This table holds lattice parameter a, formation energy and density of states near the Fermi level for 9 crystals of the WC type. The calculations used OFR2 as implemented in VASP.

| crystal | a (Å) | formation energy (eV/atom) | DOS within 0.2 eV of the Fermi level (states/eV per atom) |
|---|---|---|---|
| IrRu | 2.72 | −0.0288 | 0.894 |
| PtRu | 2.75 | 0.1259 | 1.367 |
| TaC | 3.04 | −0.3037 | 0.838 |
| NbC | 3.05 | −0.2879 | 0.829 |
| TiTe | 3.64 | −0.7039 | 0.314 |
| HfTe | 3.71 | −0.7588 | 0.121 |
| ZrTe | 3.77 | −1.0173 | 0.152 |
| LuTe | 3.96 | −1.2122 | 1.006 |
| YTe | 4.06 | −1.4283 | 1.347 |

Where the lattice parameter a is larger, the formation energy is usually lower. PtRu and IrRu break the trend. With 2.75 Å, the lattice parameter a of PtRu is larger than the 2.72 Å of IrRu. The formation energy of PtRu is higher, though: 0.1259 eV/atom against −0.0288 eV/atom.